## Films with (001) faces and their density of states near the Fermi level and work function

For 18 films with (001) faces, the density of states near the Fermi level and work function were calculated with PBEsol, using GPAW 26.7.0, and the results are collected in the following table. The geometries entering these calculations come from an earlier relaxation with PBE.

| crystal | crystal structure | film | DOS within 0.2 eV of the Fermi level (states/eV per atom) | work function (eV) |
|---|---|---|---|---|
| AlPd(001) | P2_13 | 7.4 Å | 0.32 | 4.509 |
| VB(001) | Cmcm | 8.9 Å | 0.46 | 4.011 |
| TiSiGe(001) | C2/c | 4.4 Å | 0.76 | 3.972 |
| AuSn4(001) | Ccce | 6.6 Å | 0.39 | 4.059 |
| Hf2Cu(001) | I4/mmm | 5.6 Å | 2.32 | 3.903 |
| Pd2Pt(001) | I4/mmm | 5.9 Å | 2.26 | 5.163 |
| ZrTe(001) | Pnma | 3.5 Å | 1.78 | 4.029 |
| Co(001) | Fd-3m | 7.6 Å | 1.28 | 3.585 |
| Ta3Si5Ge(001) | C2 | 13.3 Å | 0.62 | 4.363 |
| KNiS2(001) | C2/c | 10.2 Å | 0.79 | 4.838 |
| HfNi4Si2Ge(001) | – | 12 Å, Hf at the surface | 0.53 | 3.450 |
| AlCo(001) | P2_13 | 6.9 Å | 1.20 | 4.551 |
| HfTa2C3(001) | Immm | 9.6 Å | 0.36 | 4.373 |
| NiSi(001) | Pnma | 11.2 Å | 0.39 | 4.510 |
| Pt(001) | fcc | 4.0 Å | 1.94 | 5.846 |
| SnTeS(001) | F-43m | 11.3 Å | 0.25 | 5.039 |
| TiSi2(001) | Fddd | 8.6 Å | 0.77 | 3.740 |
| GaPt(001) | P2_13 | 5.0 Å | 0.45 | 4.881 |

For this set, the work function and the density of states near the Fermi level appear to be unrelated. Hf2Cu(001) shows the highest density of states near the Fermi level in the table (2.32 states/eV per atom), while the lowest belongs to SnTeS(001) (0.25 states/eV per atom). With work function values of 3.972 eV and 3.903 eV, TiSiGe(001) and Hf2Cu(001) are close in this respect. Their densities of states near the Fermi level, 0.76 states/eV per atom and 2.32 states/eV per atom, are not. For the 3 crystals that contain platinum, the density of states near the Fermi level averages 1.55 states/eV per atom, against 0.81 states/eV per atom for the other crystals.